This table collects calculated Young's modulus and longitudinal speed of sound for 11 crystals with the rock-salt structure. The calculations used PBEsol and were carried out in the unnamed code. Unlike the other columns, the mean atomic mass follows from the formula alone.

```
crystal  Young's modulus (GPa)  mean atomic mass (u)  longitudinal speed of sound (km/s)
PbO                        102                 111.6                                3.75
ScSe                       113                  62.0                                5.34
VB                         377                  30.9                                9.15
LaP                        116                  84.9                                5.14
ZnO                        185                  40.7                                6.33
InN                        263                  64.4                                6.11
LuS                        132                 103.5                                4.43
TiP                        222                  39.4                                7.81
AlP                        125                  29.0                                7.57
YBi                         83                 148.9                                3.56
GeSe                       120                  75.8                                4.76
```

As a rule, the mean atomic mass falls as the longitudinal speed of sound rises, although individual crystals deviate. One exception is VB compared with AlP. Its longitudinal speed of sound of 9.15 km/s exceeds the 7.57 km/s of AlP, while its mean atomic mass of 30.9 u is higher than the 29.0 u of AlP. At 9.15 km/s, the longitudinal speed of sound of VB is the highest in the set. The longitudinal speed of sound of YBi, 3.56 km/s, is the lowest.